Calculations with PBE in CP2K 2026.2 yield the volume per atom, degree of spin polarisation near the Fermi level and density of the 21 crystals that contain nitrogen in the table.

```
crystal           volume per atom (Å³)  degree of spin polarisation (%)  density (g/cm³)
CrN (rock salt)                   9.12                            78.40            6.009
TiCrCN (P4/mmm)                   9.48                            55.03            5.511
TaVN2 (P4/mmm)                    9.79                            31.22           11.019
HfCr3N4 (Pm-3m)                   9.90                             9.17            8.190
V3InN4 (Pm-3m)                   10.17                            66.55            6.604
HfTiCrN3 (I4mm)                  10.23                             1.07            8.670
ZrCr2N3 (I4/mmm)                 10.30                             9.74            6.372
NbCrCN (P4/mmm)                  10.37                            13.61            6.840
HfCrCN (R3m)                     10.66                            58.08            9.991
HfCrN2 (P-3m1)                   10.68                            30.80           10.046
Ta2CrN3 (P-62m)                  10.81                            57.95           11.677
Mn3NiN (P4/mmm)                  10.82                            55.07            7.291
ZrCrN2 (P4/mmm)                  10.92                            33.05            6.507
TiAl3N4 (Pm)                     11.15                            96.13            3.442
Hf3VCN3 (Amm2)                   11.15                             7.09           11.921
CdCo3N (Pm-3m)                   11.46                            60.21            8.790
Zr3VCN3 (Amm2)                   11.56                            13.72            6.797
Fe3PdN (Pm-3m)                   11.58                            74.63            8.256
CoSnN2 (P3m1)                    13.48                            27.96            6.335
TiPbN2 (P-6m2)                   15.82                            52.42            7.428
VInAsN (P3m1)                    18.69                            31.06            5.656
```

No crystal in the table exceeds the degree of spin polarisation near the Fermi level of TiAl3N4 (96.13 %), and none falls below that of HfTiCrN3 (1.07 %). The density does not follow the degree of spin polarisation near the Fermi level in any clear way here. The mean degree of spin polarisation near the Fermi level is 21.24 % for the 5 crystals that contain hafnium and 47.30 % for all others.